### Crystals of space group R-3m: maximum atomic spin moment, mean nearest-neighbour distance, degree of spin polarisation near the Fermi level and density

The following table collects maximum atomic spin moment, mean nearest-neighbour distance, degree of spin polarisation near the Fermi level and density for 6 crystals of space group R-3m. These are calculated values, obtained with PBEsol using VASP 6.6.1.

| crystal | max. spin moment of an atom (μB) | mean nearest-neighbour distance (Å) | degree of spin polarisation (%) | density (g/cm³) |
|---|---|---|---|---|
| ErYAg6 | 2.48 | 2.9375 | 59.26 | 9.57 |
| Co2RhRu | 1.22 | 2.5414 | 14.85 | 11.13 |
| NiPtO2 | 0.81 | 1.9395 | 59.13 | 11.35 |
| CoCu5 | 1.40 | 2.3451 | 65.58 | 7.78 |
| Al3Co2 | 0.57 | 2.4358 | 18.83 | 5.18 |
| NaVSe2 | 1.92 | 2.6513 | 100.00 | 4.74 |

There is a tendency in the table for the maximum atomic spin moment to be larger where the mean nearest-neighbour distance is larger. An exception is Co2RhRu. Its mean nearest-neighbour distance (2.5414 Å) is larger than that of CoCu5 (2.3451 Å), while its maximum atomic spin moment (1.22 μB) is smaller than that of CoCu5 (1.40 μB). The mean maximum atomic spin moment is 1.06 μB for the 3 crystals that contain cobalt, and 1.74 μB for those that do not.